**Crystals of space group P6/mmm: calculated elastic constant C13 and Poisson's ratio**

This table gives elastic constant C13 and Poisson's ratio for 8 crystals of space group P6/mmm. The values are not measured. They were calculated with r2SCAN, using the unnamed code.

| crystal | C13 (GPa) | Poisson's ratio |
|---|---|---|
| TiB2 | 102 | 0.117 |
| LaRu3B2 | 139 | 0.300 |
| ThLaAg4 | 52 | 0.347 |
| CaPd5 | 92 | 0.317 |
| IrSn | 92 | 0.288 |
| ZrNbB4 | 149 | 0.166 |
| HfAl2 | 74 | 0.251 |
| LaAg2 | 46 | 0.372 |

The elastic constant C13 is highest for ZrNbB4, at 149 GPa, and lowest for LaAg2, at 46 GPa. In general, the Poisson's ratio is lower where the elastic constant C13 is higher, although there are exceptions.

The tendency does not hold for LaRu3B2 and HfAl2. For LaRu3B2, the elastic constant C13 is 139 GPa and the Poisson's ratio is 0.300. For HfAl2, they are 74 GPa and 0.251. So LaRu3B2 has the higher elastic constant C13 but the higher Poisson's ratio. The mean elastic constant C13 is 130 GPa for the 3 crystals that contain boron and 71 GPa for the crystals that do not.